The table lists the formation energy, lattice parameter c, maximum atomic spin moment and mean nearest-neighbour distance of 9 crystals of space group R-3c, calculated with r2SCAN in VASP.

```
crystal  formation energy (eV/atom)   c (Å)  max. spin moment of an atom (μB)  mean nearest-neighbour distance (Å)
VF3                         -3.2853  13.527                              1.88                               1.9414
LaCrO3                      -3.2175  13.282                              2.74                               2.0635
TiBO3                       -2.8722  14.837                              0.92                               1.5179
V2O3                        -2.6786  14.039                              1.90                               1.9730
ScNiO3                      -2.3590  12.221                              0.94                               1.9377
LaCrS3                      -1.7216  15.263                              2.95                               2.4878
LaCrSe3                     -1.4875  15.769                              3.11                               2.6204
CoCO3                       -1.4214  14.765                              2.71                               1.4520
Co3C                         0.1960  12.718                              1.35                               1.8800
```

LaCrSe3 has the largest maximum atomic spin moment, 3.11 μB, while TiBO3 has the smallest, 0.92 μB. In most pairs, the crystal with the larger mean nearest-neighbour distance also has the larger maximum atomic spin moment. Compare ScNiO3 with CoCO3: the mean nearest-neighbour distance is 1.9377 Å against 1.4520 Å, while the maximum atomic spin moment is 0.94 μB against 2.71 μB, so ScNiO3 has the smaller maximum atomic spin moment despite the larger mean nearest-neighbour distance. Replacing one element by the next heavier one in its group raises the maximum atomic spin moment each time: LaCrO3 2.74 μB, LaCrS3 2.95 μB, LaCrSe3 3.11 μB. For V2O3, the mean nearest-neighbour distance is 1.9730 Å and the maximum atomic spin moment 1.90 μB. For ScNiO3, these are 1.9377 Å and 0.94 μB, close in the first but not in the second.